# Notes on maximum atomic spin moment and maximum gap near the Fermi level in point defects in crystals that contain oxygen

Table of maximum atomic spin moment and maximum gap near the Fermi level, calculated with WC in SIESTA, covering 7 point defects in crystals that contain oxygen. Structures were relaxed beforehand with PBEsol.

| crystal | crystal structure | defect | max. spin moment of an atom (μB) | max. gap near the Fermi level (eV) |
|---|---|---|---|---|
| MnCuO2 | P-1 | Li-doped, cell of 32 atoms | 3.4 | 0.438 |
| Li2TaNbO6 | R3 | Zr-doped, cell of 40 atoms | 0.1 | 3.306 |
| CdSeO3 | Pnma | 8.33% N | 0.7 | 2.144 |
| CaV2O6 | C2/m | W-doped, cell of 27 atoms | 0.3 | 2.824 |
| SiO2 | C2 | F-doped, cell of 36 atoms | 0.3 | 2.474 |
| ZnCdGe2O6 | R3 | Zn vacancy, cell of 39 atoms | 0.1 | 2.073 |
| HfTi3O8 | C222 | Ti vacancy (site 2 of 2), cell of 35 atoms | 1.1 | 1.769 |

Most crystals with a larger maximum gap near the Fermi level have a smaller maximum atomic spin moment, but the trend is not strict. W-doped CaV2O6 goes against this: its maximum gap near the Fermi level is larger than that of the Zn vacancy in ZnCdGe2O6 (2.824 eV against 2.073 eV), yet its maximum atomic spin moment of 0.3 μB is larger than the 0.1 μB of the Zn vacancy in ZnCdGe2O6. Of all entries, Zr-doped Li2TaNbO6 shows the largest maximum gap near the Fermi level (3.306 eV) and Li-doped MnCuO2 the smallest (0.438 eV).